Here we turn to 6 crystals that contain aluminium, whose shear modulus, effective electron mass and elastic constant C44 were calculated with TPSS. All calculations were made in VASP, and the table below sets out the results.

| crystal | structure | shear modulus (GPa) | electron mass (mₑ) | C44 (GPa) |
|---|---|---|---|---|
| AlAs | wurtzite | 40 | 0.3 | 32.51 |
| AlAs | zinc blende | 41 | 0.3 | 53.12 |
| AlP | zinc blende | 48 | 0.3 | 62.92 |
| Al4SbAs3 | P-43m | 37 | 0.2 | 48.25 |
| AlN | zinc blende | 121 | 0.4 | 182.97 |
| AlSb | wurtzite | 29 | 0.2 | 23.68 |

The highest shear modulus in the table belongs to AlN (121 GPa), the lowest to AlSb (29 GPa). As a broad tendency, the crystals with the higher shear modulus are also those with the higher elastic constant C44, but the tendency admits exceptions. The tendency does not hold for AlAs (wurtzite) and Al4SbAs3. Here the crystal with the higher shear modulus, AlAs (wurtzite) (40 GPa against 37 GPa), has the lower elastic constant C44: 32.51 GPa against 48.25 GPa.